The table reports Poisson's ratio, elastic constant C33, transverse speed of sound and elastic constant C11 for 7 crystals that contain carbon. These values were not measured but calculated, with PBEsol in VASP 6.6.1.

| crystal | Poisson's ratio | C33 (GPa) | transverse speed of sound (km/s) | C11 (GPa) |
|---|---|---|---|---|
| ZrTa2C3 (I4/mmm) | 0.218 | 702 | 4.2 | 575.87 |
| SiC (P-6m2) | 0.188 | 534 | 7.2 | 475.17 |
| Nb2RuC (P6_3/mmc) | 0.349 | 471 | 3.1 | 391.97 |
| CO2 (P4_12_12) | 0.112 | 215 | 6.5 | 344.43 |
| CdCS3 (R-3c) | 0.346 | 54 | 2.2 | 102.45 |
| K2SrC2O6 (R-3m) | 0.311 | 54 | 2.6 | 99.86 |
| GePb2C (P-4m2) | 0.398 | 64 | 1.2 | 69.59 |

The Poisson's ratio is highest for GePb2C (0.398) and lowest for CO2 (0.112). An inverse relation between Poisson's ratio and transverse speed of sound is seen: the crystals with a higher Poisson's ratio mostly show a lower transverse speed of sound. Counter to the trend, SiC shows a transverse speed of sound of 7.2 km/s, which is higher than the 6.5 km/s found for CO2, even though SiC has the higher Poisson's ratio (0.188 against 0.112).